# Films that contain indium compared by work function and density of states near the Fermi level

Calculations with PBE in GPAW gave the work function and density of states near the Fermi level of the 16 films that contain indium in this table. Before these calculations, the crystal structures were relaxed with PBEsol.

| crystal | crystal structure | film | work function (eV) | DOS within 0.2 eV of the Fermi level (states/eV per atom) |
|---|---|---|---|---|
| Sr5Al3Ga5In2(11-20) | – | 11 Å, In at the surface | 3.748 | 0.8 |
| In6Sn(110) | C2/m | 9.7 Å | 3.878 | 0.4 |
| Sc3HfIn2(10-10) | – | 9 Å, Hf at the surface | 3.958 | 1.2 |
| ZnIn2(101) | I4/mcm | 8.4 Å | 3.984 | 0.4 |
| Ta3Al2In(110) | – | 12 Å, In at the surface | 4.018 | 0.5 |
| ScIn3(111) | – | 13 Å, In at the surface | 4.030 | 0.5 |
| GaIn2(001) | I4/mmm | 6.3 Å | 4.049 | 0.6 |
| InAg(110) | – | 10 Å, Ag at the surface | 4.168 | 0.3 |
| In3Au2Sn(11-20) | R3m | 9.3 Å | 4.213 | 0.5 |
| In4AuPt(110) | – | 9 Å, Pt at the surface | 4.220 | 0.5 |
| InFeCo2(110) | Heusler | 4.2 Å | 4.253 | 1.1 |
| GaInPt(110) | half-Heusler | 10.9 Å | 4.362 | 0.4 |
| AlGa2InCu2(110) | – | 8 Å, In at the surface | 4.389 | 0.4 |
| InCu4Ag2Sn(100) | – | 9 Å, In at the surface | 4.525 | 0.4 |
| InAgTeS(11-20) | R3m | 5.9 Å | 4.712 | 0.6 |
| InAgSe2(100) | P4/nmm | 5.9 Å | 4.712 | 0.6 |

For the 4 crystals that contain silver, the mean work function is 4.529 eV. For the rest it is 4.092 eV. The density of states near the Fermi level gives no clear guide to the work function here.